Calculated maximum atomic spin moment and Fermi velocity of crystals that contain manganese

Below are 6 crystals that contain manganese. Their maximum atomic spin moment and Fermi velocity were calculated with PBE+rVV10L. The program was VASP. These calculations start from structures relaxed with PBE. Note the difference between the columns. The mean atomic mass follows from the formula, not from the calculations.

| crystal | max. spin moment of an atom (μB) | mean atomic mass (u) | mean Fermi velocity (×10⁵ m/s) |
|---|---|---|---|
| MnGa (P4/mmm) | 2.53 | 62 | 5.1 |
| TiMnSbAs (P3m1) | 3.09 | 75 | 3.1 |
| MnTe (NiAs type) | 3.94 | 91 | 2.9 |
| TiMnBiAs (P3m1) | 3.29 | 97 | 3.2 |
| MnFePt (Imm2) | 3.41 | 102 | 3.5 |
| TaMn (Cmmm) | 0.84 | 118 | 4.1 |

MnTe has the largest maximum atomic spin moment, with 3.94 μB. TaMn has the smallest, with 0.84 μB. As a rule, a higher Fermi velocity goes with a smaller maximum atomic spin moment in this table. An exception is MnFePt. Its Fermi velocity of 3.5 ×10⁵ m/s is higher than the 3.1 ×10⁵ m/s of TiMnSbAs. Its maximum atomic spin moment of 3.41 μB is larger than the 3.09 μB of TiMnSbAs.